**Crystals of space group I4/mmm: degree of spin polarisation near the Fermi level and formation energy**

The table below lists the degree of spin polarisation near the Fermi level and formation energy of 8 crystals of space group I4/mmm. All values were calculated with PBE in CP2K.

```
crystal,degree of spin polarisation (%),formation energy (eV/atom)
ZrRu2N3,11.00,-0.1412
Fe2PdPt,51.87,-0.1932
HfCo2Pt2,43.02,-0.4027
BaCrSb2,85.28,-0.4663
HfCr2CN2,65.77,-0.6408
CrHg2O4,31.58,-0.7451
Hf2CrN3,9.45,-1.4865
Sr2VO4,85.38,-2.7471
```

In the degree of spin polarisation near the Fermi level column, the top value is found for Sr2VO4 and the bottom value for Hf2CrN3, 85.38 % and 9.45 % respectively. In these data the degree of spin polarisation near the Fermi level does not follow the formation energy in any evident way.